### Density of states near the Fermi level, formation energy and lattice parameter a of crystals of the CsCl type that contain gold

The table lists density of states near the Fermi level, formation energy and lattice parameter a for 6 crystals of the CsCl type that contain gold, all calculated with r2SCAN in GPAW.

```
crystal  DOS within 0.2 eV of the Fermi level (states/eV per atom)  formation energy (eV/atom)  a (Å)
YAu                                                          0.524                       −0.95  3.585
LuAu                                                         0.456                       −0.94  3.506
MgAu                                                         0.260                       −0.62  3.278
AlAu                                                         0.312                       −0.24  3.188
ZnAu                                                         0.226                       −0.22  3.159
CuAu                                                         0.293                       −0.05  3.087
```

Range of lattice parameter a: from 3.087 Å for CuAu up to 3.585 Å for YAu. Ranking the crystals by formation energy gives the ranking by lattice parameter a turned upside down, with no crystal out of place.